We start with 13 films that contain indium. Their ionisation energy and minimum direct gap were calculated with PBEsol in SIESTA, and the table shows the results. Before these calculations, the structures had been relaxed with another method, PBE.

\begin{tabular}{lrrrr}
\hline
crystal & crystal structure & film & ionisation energy (eV) & minimum direct gap (eV) \\
\hline
In2Ge2O7(110) & C2/m & 16.0 Å & 7.20 & 1.5 \\
GaInO3(0001) & R-3 & 9.5 Å & 6.30 & 1.7 \\
Al2Ga3InN6(100) & – & 10 Å, In at the surface & 5.44 & 1.5 \\
GaInSbP(11-20) & R3m & 4.3 Å & 5.15 & 1.6 \\
GaInN2(110) & I-42d & 5.1 Å & 5.13 & 0.7 \\
Al3InSb2P2(010) & Cm & 6.3 Å & 5.07 & 0.3 \\
GaInSbAs(11-20) & P3m1 & 6.6 Å & 4.99 & 1.1 \\
Al2GaIn2Sb5(100) & Imm2 & 4.5 Å & 4.90 & 1.3 \\
InCu3O2(0001) & R-3m & 6.5 Å & 4.78 & 0.9 \\
AlIn2As2N(100) & Imm2 & 7.7 Å & 4.76 & 0.2 \\
YInB2N4(010) & Cm & 5.8 Å & 4.23 & 0.8 \\
YInN2(100) & P4/nmm & 3.4 Å & 3.96 & 0.8 \\
Sc2AlInN4(010) & C2/m & 7.9 Å & 3.90 & 0.7 \\
\hline
\end{tabular}

As a rule, though not without exceptions, the crystals whose ionisation energy is higher also have a larger minimum direct gap. One exception is worth pointing out: GaInN2(110) has a higher ionisation energy than InCu3O2(0001) (5.13 eV against 4.78 eV), but its minimum direct gap is smaller, 0.7 eV compared with 0.9 eV.

Another exception is found with Al3InSb2P2(010) and YInB2N4(010). Al3InSb2P2(010) has the higher ionisation energy of the two (5.07 eV against 4.23 eV), yet its minimum direct gap is smaller than that of YInB2N4(010) (0.3 eV against 0.8 eV). Of all the crystals in the table, GaInO3(0001) has the largest minimum direct gap, at 1.7 eV, and AlIn2As2N(100) the smallest minimum direct gap, at 0.2 eV. Compare GaInSbP(11-20) and Al3InSb2P2(010). Their ionisation energy is very similar, 5.15 eV against 5.07 eV, while the minimum direct gap is 1.6 eV for GaInSbP(11-20) and 0.3 eV for Al3InSb2P2(010).